Calculated mean nearest-neighbour distance, elastic constant C33 and elastic constant C12 are tabulated for 11 crystals of space group P4_2/mnm. Calculations were done with r2SCAN in the unnamed plane-wave code.

| crystal | mean nearest-neighbour distance (Å) | C33 (GPa) | C12 (GPa) |
|---|---|---|---|
| CdO | 2.16 | 164.5 | 82.45 |
| ZrO2 | 2.10 | 467.6 | 184.41 |
| SnO2 | 2.06 | 437.6 | 174.60 |
| In2MoO6 | 1.97 | 377.8 | 171.55 |
| MgO | 1.95 | 218.6 | 100.30 |
| TiO2 | 1.95 | 517.2 | 198.32 |
| ZnO | 1.94 | 240.9 | 109.89 |
| Ga2MoO6 | 1.92 | 452.3 | 190.13 |
| Al2MoO6 | 1.89 | 516.1 | 198.98 |
| GeO2 | 1.88 | 586.3 | 185.35 |
| SiO2 | 1.76 | 766.3 | 202.77 |

A higher elastic constant C12 mostly goes with a smaller mean nearest-neighbour distance here. Against this trend, the mean nearest-neighbour distance of ZrO2 (2.10 Å) is larger than that of MgO (1.95 Å), even though the elastic constant C12 of ZrO2 (184.41 GPa) is higher than that of MgO (100.30 GPa). A further exception is found for SnO2 and ZnO: SnO2 has the higher elastic constant C12 (174.60 GPa against 109.89 GPa), yet its mean nearest-neighbour distance is larger than that of ZnO (2.06 Å against 1.94 Å). For the series SiO2 1.76 Å, GeO2 1.88 Å, SnO2 2.06 Å, one element is replaced by the next heavier member of its group each time. The mean nearest-neighbour distance rises at every step. The largest mean nearest-neighbour distance is found for CdO (2.16 Å), the smallest for SiO2 (1.76 Å).